Here are 6 point defects in crystals that contain rubidium. For each one the table gives the maximum atomic spin moment and maximum gap near the Fermi level. These are calculated values, from PBE runs in SIESTA. The calculations used structures already relaxed with a different method, PBEsol.

\begin{tabular}{lrrrr}
\hline
crystal & crystal structure & defect & max. spin moment of an atom (μB) & max. gap near the Fermi level (eV) \\
\hline
RbMnSb & P4/nmm & H interstitial, −1.5\% biaxial strain in the (001) plane, cell of 25 atoms & 4.120 & 0.4 \\
Rb4TiSe4 & P-43m & Ti vacancy, cell of 35 atoms & 0.641 & 2.2 \\
RbF & rock salt & O-doped, cell of 32 atoms & 0.902 & 4.1 \\
RbBr & rock salt & Rb vacancy, cell of 31 atoms & 0.116 & 4.6 \\
RbC2N3 & Pbcm & Rb vacancy, cell of 23 atoms & 0.099 & 5.0 \\
Rb2MgF4 & I4/mmm & Na-doped, cell of 35 atoms & 0.125 & 6.5 \\
\hline
\end{tabular}

Na-doped Rb2MgF4 has the largest maximum gap near the Fermi level in the table, at 6.5 eV. The H interstitial in RbMnSb has the smallest maximum gap near the Fermi level, at 0.4 eV. Compare the maximum gap near the Fermi level with the maximum atomic spin moment. In most cases the crystal whose maximum gap near the Fermi level is larger has the smaller maximum atomic spin moment. Compare O-doped RbF and the Ti vacancy in Rb4TiSe4. O-doped RbF has the larger maximum gap near the Fermi level, 4.1 eV against 2.2 eV. But its maximum atomic spin moment, 0.902 μB, is larger than the 0.641 μB of the Ti vacancy in Rb4TiSe4.